Calculations with HSE06 in VASP 6.6.1 were carried out for 9 point defects in crystals that contain cadmium. The resulting maximum gap near the Fermi level, distance to the site's neighbours and change in volume per atom are summarized in the table.

\begin{tabular}{lrrrrr}
\hline
crystal & crystal structure & defect & max. gap near the Fermi level (eV) & mean distance to neighbours (Å) & change in volume (\%) \\
\hline
ZnCdSn2As4 & I-4 & Al-doped, cell of 40 atoms & 0.41 & 2.4918 & 0.88 \\
CdAs2 & I4\_122 & 25\% Bi & 0.58 & 2.8726 & 7.37 \\
CdGeAs2 & I-42d & Al-doped, cell of 40 atoms & 0.60 & 2.4469 & -0.06 \\
CdTe & wurtzite & Sn-doped, cell of 36 atoms & 1.05 & 3.0620 & 1.57 \\
Cd4Te3S & Pmm2 & Cl-doped, cell of 32 atoms & 1.22 & 2.8869 & 2.19 \\
AlCdAsSe & R3m & Sn-doped, cell of 28 atoms & 1.47 & 2.7158 & 2.93 \\
CdSe & wurtzite & 5.56\% Be & 1.65 & 2.3038 & -2.84 \\
CdS & zinc blende & 6.25\% I & 1.94 & 3.0028 & 3.66 \\
CdSiP2 & I-42d & 25\% Zn & 2.04 & 2.4394 & -2.43 \\
\hline
\end{tabular}

A broad positive relation between distance to the site's neighbours and change in volume per atom is seen: the crystals with a larger distance to the site's neighbours mostly show a larger change in volume per atom. Counter to the trend, Sn-doped CdTe shows a change in volume per atom of 1.57 %, which is smaller than the 7.37 % found for CdAs2 with 25% Bi, even though Sn-doped CdTe has the larger distance to the site's neighbours (3.0620 Å against 2.8726 Å). Despite almost equal distances to the site's neighbours, 2.8726 Å for CdAs2 with 25% Bi and 2.8869 Å for Cl-doped Cd4Te3S, the two differ markedly in change in volume per atom: 7.37 % against 2.19 %. Values of the distance to the site's neighbours range from 2.3038 Å for CdSe with 5.56% Be to 3.0620 Å for Sn-doped CdTe.